**Films that contain silicon, with density of states near the Fermi level and work function**

Calculated density of states near the Fermi level and work function are tabulated for 8 films that contain silicon. Calculations were done with PBEsol in GPAW. The crystal structures had been relaxed with a different method, PBE, before these calculations.

| crystal | crystal structure | film | DOS within 0.2 eV of the Fermi level (states/eV per atom) | work function (eV) |
|---|---|---|---|---|
| Ti2SiGe(100) | C2/m | 11.1 Å | 0.606 | 3.8 |
| BaCaSi2(001) | – | 8 Å, Ba at the surface | 0.518 | 2.1 |
| AlPd4Si3(100) | – | 11 Å, Al at the surface | 0.471 | 4.3 |
| Hf2NbSi6(110) | – | 11 Å, Nb at the surface | 0.450 | 3.8 |
| TaW2Si2Ge(010) | – | 8 Å, Ta at the surface | 0.437 | 3.6 |
| Li5Ga6Ru5Si4(110) | – | 11 Å, Si at the surface | 0.432 | 4.2 |
| CoAuSi2(100) | Pmn2_1 | 3.5 Å | 0.418 | 4.5 |
| CoPtSi2(001) | P2_1 | 14.4 Å | 0.352 | 5.0 |

CoPtSi2(001) has the largest work function in the table, at 5.0 eV. BaCaSi2(001) has the smallest, at 2.1 eV. A tendency is seen: as the density of states near the Fermi level rises, the work function mostly falls. The trend is not followed by AlPd4Si3(100) and TaW2Si2Ge(010). The density of states near the Fermi level of AlPd4Si3(100) is higher (0.471 states/eV per atom, against 0.437 states/eV per atom for TaW2Si2Ge(010)), while the work function of AlPd4Si3(100), at 4.3 eV, is larger than the 3.6 eV of TaW2Si2Ge(010).